Calculations with PBEsol in the unnamed code give the volume per atom and density for the 6 crystals that contain tungsten in the table below. We include the mean atomic mass for reference. It comes from the chemical formula, not from the calculations.

```
crystal     structure  mean atomic mass (u)  volume per atom (Å³)  density (g/cm³)
WTe         rock salt                 155.7                  21.6            12.00
WTe3        ReO3 type                 141.7                  37.2             6.33
W3Si2          P4/mbm                 121.5                  14.2            14.22
WSe2     2H-MoS2 type                 113.9                  18.7            10.12
WSe2           rutile                 113.9                  20.9             9.06
WSe3        ReO3 type                 105.2                  29.3             5.97
```

Of all the crystals in the table, W3Si2 has the highest density, 14.22 g/cm³, and WSe3 the lowest, 5.97 g/cm³. If we compare two crystals, the one with the higher density will in most cases have the smaller volume per atom. WTe and WSe2 (2H-MoS2 type) go against this. Although WTe has the higher density of the two (12.00 g/cm³ and 10.12 g/cm³), its volume per atom of 21.6 Å³ is larger than the 18.7 Å³ of WSe2 (2H-MoS2 type). WTe is denser than WSe2 (2H-MoS2 type) because its average atomic mass is higher, 155.7 u against 113.9 u. This more than makes up for its larger volume per atom.